**The maximum zone-centre phonon frequency without LO shift and minimum optical phonon frequency of crystals of two elements**

This table gives the maximum zone-centre phonon frequency without LO shift and minimum optical phonon frequency for 11 crystals of two elements. The values come from calculations with PET-OMat-S, done in UPET.

| crystal | structure | max. phonon at Γ, no LO shift (cm⁻¹) | min. optical phonon at Γ (cm⁻¹) |
|---|---|---|---|
| TiAl2 | fluorite | 324 | 239 |
| CoB | Cmcm | 679 | 185 |
| LiPd | WC type | 380 | 176 |
| Al2Cu | P4/mmm | 346 | 143 |
| NiIr3 | P4/mmm | 243 | 100 |
| RhBi | NiAs type | 179 | 95 |
| CoTe | NiAs type | 215 | 94 |
| Ag3Pd | Cmmm | 178 | 73 |
| Si4Ge | R3m | 491 | 64 |
| In3Bi | Fm-3m | 75 | 54 |
| NbAu7 | Im-3m | 152 | -36 |

The minimum optical phonon frequency of TiAl2 is 239 cm⁻¹, the highest in the table. The minimum optical phonon frequency of NbAu7 is -36 cm⁻¹, the lowest. Crystals with a higher minimum optical phonon frequency mostly have a higher maximum zone-centre phonon frequency without LO shift as well. There are exceptions. NiIr3 and Si4Ge go against this tendency. The minimum optical phonon frequency of NiIr3 is higher, 100 cm⁻¹ against 64 cm⁻¹. Yet its maximum zone-centre phonon frequency without LO shift is lower, 243 cm⁻¹ against 491 cm⁻¹. A negative entry in the table marks an imaginary phonon frequency. It indicates that the structure is unstable in this form.